Films that contain silicon: calculated work function and density of states near the Fermi level

For 11 films that contain silicon, we calculated the work function and density of states near the Fermi level with AM05, using SIESTA, and collect the results in the following table. The crystal structures used here had been relaxed beforehand with PBEsol.

| crystal | crystal structure | film | work function (eV) | DOS within 0.2 eV of the Fermi level (states/eV per atom) |
|---|---|---|---|---|
| CoSi2(111) | fluorite | 15.3 Å | 5.0 | 0.46 |
| NiSi(010) | – | 10 Å, Ni at the surface | 4.7 | 0.36 |
| WMo2Si6(001) | – | 10 Å, Mo at the surface | 4.6 | 0.50 |
| Pt4Si2GeSn(001) | – | 7 Å, Sn at the surface | 4.5 | 0.36 |
| SiC(100) | Ama2 | 7.2 Å | 4.5 | 0.20 |
| WMoSi3Ge(010) | Amm2 | 4.6 Å | 4.3 | 0.67 |
| ZrCuSi2(100) | P4/nmm | 5.5 Å | 4.0 | 0.56 |
| TiTaSi4(110) | F222 | 8.3 Å | 4.0 | 0.54 |
| Nb4CoSi(101) | P4/mcc | 5.8 Å | 3.7 | 1.08 |
| YAlSi(100) | Cmcm | 4.0 Å | 3.2 | 0.47 |
| Ba2SiGe(010) | Amm2 | 10.0 Å | 1.1 | 0.71 |

The work function ranges from 1.1 eV for Ba2SiGe(010) to 5.0 eV for CoSi2(111). Looking down the table, one sees that the density of states near the Fermi level mostly runs opposite to the work function: crystals with a larger work function usually have a lower density of states near the Fermi level. A comparison of WMoSi3Ge(010) with YAlSi(100) runs against this tendency: WMoSi3Ge(010) has a larger work function (4.3 eV against 3.2 eV), and yet its density of states near the Fermi level, 0.67 states/eV per atom, is higher than the 0.47 states/eV per atom of YAlSi(100).